Using FLEUR, the density of states near the Fermi level and net spin moment per atom of the 8 crystals of space group Immm collected in this table were computed with PBEsol. The geometries used here come from an earlier relaxation with PBE.

| crystal | DOS within 0.2 eV of the Fermi level (states/eV per atom) | net moment per atom (μB) |
|---|---|---|
| Mn2Fe3 | 1.803 | 0.24 |
| Mn2Ru3 | 1.189 | 0.62 |
| Ni2Pd | 1.706 | 0.58 |
| MnFeCo2 | 1.058 | 2.14 |
| Mn2Pt | 1.034 | 2.58 |
| Ni4Pd | 1.722 | 0.60 |
| Co4Pd | 1.111 | 1.44 |
| Ni2Pt | 1.542 | 0.58 |

There is a general tendency for the density of states near the Fermi level to be lower where the net spin moment per atom is larger. One deviation concerns Ni4Pd and Ni2Pt, where the net spin moment per atom is larger for Ni4Pd (0.60 μB, compared with 0.58 μB for Ni2Pt) but the density of states near the Fermi level of Ni4Pd (1.722 states/eV per atom) is higher than that of Ni2Pt (1.542 states/eV per atom).